We consider 7 chromium vacancies. Their maximum atomic spin moment, maximum shift of a host atom and defect formation energy were calculated at the PBE level with Quantum ESPRESSO 7.5 and are listed in the table.

```
crystal    crystal structure                        defect  max. spin moment of an atom (μB)  max. shift of a host atom (Å)  defect formation energy (eV)
TiCrN2                P4/mmm  Cr vacancy, cell of 31 atoms                             2.111                           0.09                         0.576
CrN                   I4/mmm  Cr vacancy, cell of 31 atoms                             1.949                           0.11                         1.617
Cr2CuS4               spinel  Cr vacancy, cell of 27 atoms                             2.451                           0.17                         3.667
TiCrS4                  Cmmm  Cr vacancy, cell of 23 atoms                             1.963                           0.18                         4.014
NaCrSe2                 R-3m  Cr vacancy, cell of 27 atoms                             2.692                           0.18                         2.894
La2CrAlO6                R-3  Cr vacancy, cell of 39 atoms                             1.667                           0.35                         4.979
K3NaCr2O8              P-3m1  Cr vacancy, cell of 27 atoms                             1.482                           0.57                        14.559
```

- The largest maximum shift of a host atom in the table belongs to the Cr vacancy in K3NaCr2O8 (0.57 Å), and the smallest to the Cr vacancy in TiCrN2 (0.09 Å).
- Crystals with a larger maximum shift of a host atom tend to have a higher defect formation energy as well, although the trend is not strict.
- The Cr vacancy in NaCrSe2 runs against this trend. Its maximum shift of a host atom is larger than that of the Cr vacancy in Cr2CuS4 (0.18 Å against 0.17 Å), yet its defect formation energy is lower (2.894 eV against 3.667 eV).

The defects are neutral, and their energies are given for atoms exchanged with the pure elements.